The data set covers 10 crystals of three elements. Their band gaps are computed values, from r2SCAN+rVV10 calculations run in VASP 6.6.1. The crystal structures had been relaxed beforehand with LDA, not with the method used for these calculations. The column giving mean atomic mass is obtained from each formula and is not an outcome of the calculations.

```
crystal            mean atomic mass (u)  band gap (eV)
CoAg5Sn2 (Pmm2)                   104.5            0.0
RbLiO (P6_3/mmc)                   36.1            3.3
ZrTiO4 (P2_1)                      33.8            3.0
VWO4 (Cmmm)                        49.8            0.0
Al4AsP3 (Amm2)                     34.5            1.6
Mg4Bi2Se (P4/mmm)                  84.9            0.0
AlGaO3 (R-3)                       28.9            5.1
Sc3In2N5 (Immm)                    43.5            1.4
LiTaO3 (R3c)                       47.2            4.3
CoNiSi2 (Pmn2_1)                   43.4            0.0
```

On the whole, mean atomic mass and band gap move in opposite directions: where the mean atomic mass is higher, the band gap tends to be smaller. LiTaO3 and Al4AsP3 go against this tendency. The mean atomic mass of LiTaO3 is higher (47.2 u compared with 34.5 u), but its band gap, at 4.3 eV, is larger than the 1.6 eV of Al4AsP3.